The table below lists density of states near the Fermi level and Fermi velocity for 10 crystals of two elements, calculated with LDA+SOC in FLEUR. The calculations used structures previously relaxed with PBE+D3(BJ). Mean atomic mass comes directly from the chemical formula, not from the calculations.

```
crystal,structure,mean atomic mass (u),DOS within 0.2 eV of the Fermi level (states/eV per atom),mean Fermi velocity (×10⁵ m/s)
PtTe2,CdI2 type,150.1,0.44,5.688
HfTe2,CdI2 type,144.6,0.32,5.114
PtSe2,CdI2 type,117.7,0.25,4.544
TaSe2,CdI2 type,113.0,0.51,5.473
TaS2,CdI2 type,81.7,0.48,5.453
TiSe2,CdI2 type,68.6,0.33,4.143
NbS2,CdI2 type,52.3,0.55,4.870
NbS2,R-3m,52.3,0.56,4.612
VS2,CdI2 type,38.4,0.68,3.443
TiS2,CdI2 type,37.3,0.21,3.540
```

Fermi velocity generally follows mean atomic mass: crystals whose mean atomic mass is higher mostly have a higher Fermi velocity. An exception: HfTe2 has a mean atomic mass of 144.6 u against 113.0 u for TaSe2, so the higher value, but a Fermi velocity of 5.114 ×10⁵ m/s against 5.473 ×10⁵ m/s, which is lower. Fermi velocity increases steadily down the group: VS2 3.443 ×10⁵ m/s, NbS2 (CdI2 type) 4.870 ×10⁵ m/s, TaS2 5.453 ×10⁵ m/s. The highest Fermi velocity in the table belongs to PtTe2 at 5.688 ×10⁵ m/s, the lowest to VS2 at 3.443 ×10⁵ m/s.